Listed here are 8 films with (110) faces together with their density of states near the Fermi level, surface energy and work function, each obtained from a PW91 calculation in SIESTA.

| crystal | crystal structure | film | DOS within 0.2 eV of the Fermi level (states/eV per atom) | surface energy (J/m²) | work function (eV) |
|---|---|---|---|---|---|
| ZrNi(110) | Cmcm | 6.3 Å | 0.9 | 2.148 | 2.3 |
| ScAg(110) | CsCl type | 12.2 Å | 1.0 | 1.249 | 3.1 |
| Ti2CN(110) | P4/mmm | 6.4 Å | 0.3 | 1.519 | 3.4 |
| NiW(110) | P4/mmm | 11.3 Å | 0.9 | 2.915 | 3.9 |
| AgAu(110) | P4/mmm | 8.2 Å | 0.3 | 1.122 | 4.4 |
| Co2NiIr(110) | Pmmm | 4.2 Å | 1.4 | 2.351 | 4.8 |
| Ni2CuIr(110) | Pmmm | 6.3 Å | 1.7 | 2.243 | 5.0 |
| Au(110) | bcc | 11.7 Å | 0.3 | 1.091 | 5.1 |

Whatever the work function, the surface energy varies without any evident dependence on it in this set. At 5.1 eV, the work function of Au(110) is the largest listed, whereas that of ZrNi(110), at 2.3 eV, is the smallest.